The mean nearest-neighbour distance and ionisation energy in this table belong to 15 films that contain arsenic and result from calculations with PBEsol in the unnamed code.

```
crystal            crystal structure                     film  mean nearest-neighbour distance (Å)  ionisation energy (eV)
In5Sb2AsP2(11-20)                R3m                    4.4 Å                                 2.58                    5.09
GaInBiAs(11-20)                  R3m                    6.6 Å                                 2.57                    4.48
Ga3InSbAs3(010)                   Cm                    6.2 Å                                 2.50                    4.93
AlGa2SbAs2(11-20)               P3m1                   10.3 Å                                 2.47                    4.87
Al4GaSbAs4(11-20)                R3m                    8.2 Å                                 2.46                    5.12
AlGaIn2As3P(010)                  Cm                   10.3 Å                                 2.44                    5.11
Be5Sn5Sb6As4(110)                  –  11 Å, As at the surface                                 2.44                    4.70
GaInAsP(010)                      Cm                    6.1 Å                                 2.43                    5.14
Ga5SbAs2P2(100)                 Imm2                    8.0 Å                                 2.41                    4.68
Ga3As2P(100)                    Imm2                    5.9 Å                                 2.38                    5.13
CdGeAsP(11-20)                   R3m                    4.1 Å                                 2.36                    5.44
Ga4BSb2As3(11-20)                R3m                    4.0 Å                                 2.34                    5.08
Al3InBAs5(11-20)                 R3m                    5.9 Å                                 2.32                    4.69
Ga2BSbAs2(11-20)                P3m1                    9.7 Å                                 2.27                    4.80
AlGaAsN(11-20)                  P3m1                   10.6 Å                                 2.03                    4.48
```

In this table the ionisation energy does not follow the mean nearest-neighbour distance in any clear way. In5Sb2AsP2(11-20) has the largest mean nearest-neighbour distance in the table, 2.58 Å, and AlGaAsN(11-20) has the smallest, 2.03 Å.